This table gives calculated values of the volume per atom and band gap for 12 crystals that contain sodium, obtained with PBE in CP2K 2026.2.

| crystal | structure | volume per atom (Å³) | band gap (eV) |
|---|---|---|---|
| NaScSn2O6 | C2/m | 14.8 | 1.81 |
| NaAlO2 | R-3m | 9.7 | 4.87 |
| Na2OsSe4 | P-62m | 22.8 | 0.00 |
| NaLiH2 | P4/mmm | 11.5 | 3.82 |
| NaLuS2 | R-3m | 22.0 | 2.41 |
| K2NaAlF6 | Fm-3m | 14.2 | 6.80 |
| NaBiS2 | P4/mmm | 23.7 | 0.00 |
| KNaPdH4 | I-4m2 | 16.7 | 2.16 |
| Na3ScAs2 | Cmmm | 30.3 | 0.00 |
| NaAgSe | I4/mmm | 33.0 | 1.45 |
| Na2SnPbO4 | P-6m2 | 16.9 | 0.00 |
| NaTaS3 | cubic perovskite | 22.5 | 0.00 |

Sorted by volume per atom, the crystals fall roughly into the reverse order by band gap. A larger volume per atom usually comes with a smaller band gap. The tendency does not hold for NaAgSe and Na2OsSe4. The volume per atom of NaAgSe, 33.0 Å³, is larger than that of Na2OsSe4, 22.8 Å³, but its band gap, 1.45 eV, is larger than the 0.00 eV of Na2OsSe4.